Summary of volume per atom, Young's modulus and bulk modulus across crystals that contain sodium

The table lists volume per atom, Young's modulus and bulk modulus for 13 crystals that contain sodium, calculated with PET-OMat-S in UPET.

```
crystal              structure  volume per atom (Å³)  Young's modulus (GPa)  bulk modulus (GPa)
Na5I2Cl3                  C2/m                 27.91                  26.36                17.9
NaAg3I4                  P-43m                 38.46                  11.76                20.6
K2NaAlAs2                 Ibam                 28.00                  35.06                21.2
K2NaAlAsP                 Ima2                 26.96                  36.90                21.9
KNaNbSe2                  P3m1                 27.38                  21.41                23.8
NaCrTeS4                  P2/m                 23.91                  47.04                33.3
Na4VO4                     I-4                 18.02                  42.44                34.0
NaLiGa8                   C2/m                 20.11                  36.80                39.3
NaLi4Ag3Se4              P-43m                 21.00                  34.22                40.0
NaSc3HgSbAs3               R3m                 29.08                  32.72                42.6
NaZnP             half-Heusler                 19.33                  43.62                46.6
NaZnH3        cubic perovskite                 10.01                  69.08                49.1
Na2TaNbN4                 C2/m                 12.23                 218.10               129.1
```

Where the volume per atom is larger, the Young's modulus is lower in most cases. K2NaAlAs2 and KNaNbSe2 run against this: K2NaAlAs2 has the larger volume per atom (28.00 Å³ against 27.38 Å³), yet its Young's modulus is higher, 35.06 GPa against 21.41 GPa. The volume per atom is largest for NaAg3I4 and smallest for NaZnH3, at 38.46 Å³ and 10.01 Å³.